**Computed density, formation energy and volume per atom of crystals of three elements**

The unnamed code was used to compute the density, formation energy and volume per atom of 11 crystals of three elements with PBEsol. The table collects the results. One column needs no calculation. The mean atomic mass comes straight from the formula.

| crystal | density (g/cm³) | mean atomic mass (u) | formation energy (eV/atom) | volume per atom (Å³) |
|---|---|---|---|---|
| In2HgTe4 (Aem2) | 6.48 | 134 | -0.25 | 34.4 |
| Cs2WBr6 (Fm-3m) | 5.25 | 103 | -1.22 | 32.6 |
| Ba3B2As4 (P2_12_12_1) | 4.48 | 81 | -0.56 | 30.2 |
| La2BC3 (Amm2) | 5.22 | 54 | 0.01 | 17.2 |
| Nb3AlRu8 (R3m) | 10.25 | 93 | 0.01 | 15.0 |
| CoNiSi4 (C2/m) | 5.04 | 38 | -0.56 | 12.6 |
| Mg3TeO6 (R-3) | 4.43 | 30 | -2.19 | 11.1 |
| TaNb2C3 (P2/m) | 10.14 | 67 | -0.66 | 11.0 |
| Mn3CuO4 (Fmmm) | 5.55 | 37 | -1.20 | 10.9 |
| MgCuO2 (Amm2) | 4.62 | 30 | -1.61 | 10.8 |
| SiGeO4 (I4_1md) | 5.28 | 27 | -2.24 | 8.6 |

The volume per atom ranges from 8.6 Å³ for SiGeO4 up to 34.4 Å³ for In2HgTe4. Sort the crystals by mean atomic mass, and the volume per atom mostly climbs along with it.

TaNb2C3 and CoNiSi4 go against the trend. The mean atomic mass is 67 u for TaNb2C3 and 38 u for CoNiSi4. But the volume per atom is 11.0 Å³ for TaNb2C3 and 12.6 Å³ for CoNiSi4, so it is smaller for TaNb2C3. Split the table in two. The 4 crystals that contain oxygen average 10.3 Å³ in volume per atom, the rest 21.9 Å³.